Young's modulus and Poisson's ratio of crystals that contain vanadium

Below, 8 crystals that contain vanadium are compared by their Young's modulus and Poisson's ratio. Every entry is a calculated result, obtained with PET-OMAD-S in UPET.

| crystal | Young's modulus (GPa) | Poisson's ratio |
|---|---|---|
| VW2Si6 (Fmmm) | 377.99 | 0.189 |
| VN (NiAs type) | 560.72 | 0.210 |
| Ta3VN4 (P-6m2) | 510.46 | 0.230 |
| Ti2VCN2 (I4/mmm) | 437.21 | 0.235 |
| V4InC3 (P6_3/mmc) | 304.41 | 0.247 |
| V2O5 (Pmmn) | 66.93 | 0.271 |
| Rb3VO8 (I-42m) | 39.07 | 0.306 |
| V2AlRe (Heusler) | 135.35 | 0.393 |

The Poisson's ratio ranges from 0.189 for VW2Si6 to 0.393 for V2AlRe. Where the Young's modulus is higher, the Poisson's ratio is mostly lower. The tendency does not hold for Ta3VN4 and VW2Si6. Of the two, Ta3VN4 has the higher Young's modulus, at 510.46 GPa compared with 377.99 GPa. Its Poisson's ratio, however, is higher: 0.230 compared with 0.189. The 3 crystals that contain nitrogen have a mean Poisson's ratio of 0.225. For the others, the mean is 0.281.